## Computed bulk modulus and Debye temperature of some crystals of space group P3m1

Calculations with PET-OMAD-S in UPET give the bulk modulus and Debye temperature of the 12 crystals of space group P3m1 collected in the table.

\begin{tabular}{lrr}
\hline
crystal & bulk modulus (GPa) & elastic Debye temperature (K) \\
\hline
ZrHfNbN3 & 259 & 555.35 \\
MgBeSe2 & 57 & 319.18 \\
GaBSb2 & 68 & 288.36 \\
CaMgTe2 & 27 & 117.91 \\
ScAl2InN4 & 162 & 546.86 \\
GeSn & 49 & 220.69 \\
Al3Sb2P & 59 & 312.36 \\
CdHg3TeS3 & 52 & 150.19 \\
InAgSn & 59 & 139.66 \\
AlGaIn2As4 & 59 & 268.94 \\
KNa5Sb2 & 18 & 213.98 \\
AlGa2N3 & 185 & 663.70 \\
\hline
\end{tabular}

By and large, bulk modulus and Debye temperature rise together in this table, with a higher bulk modulus usually meaning a higher Debye temperature. Not every pair fits, however. For InAgSn and GeSn the bulk modulus is 59 GPa and 49 GPa, and the Debye temperature is 139.66 K and 220.69 K, so the higher bulk modulus here goes with the lower Debye temperature. Likewise, GaBSb2 and MgBeSe2 do not follow the pattern. The bulk modulus of GaBSb2 is higher than that of MgBeSe2 (68 GPa and 57 GPa respectively), whereas its Debye temperature is lower (288.36 K against 319.18 K). Dividing the table into the 3 crystals that contain nitrogen and those that do not gives mean Debye temperature values of 588.64 K and 225.70 K respectively. The Debye temperature ranges from 117.91 K for CaMgTe2 to 663.70 K for AlGa2N3.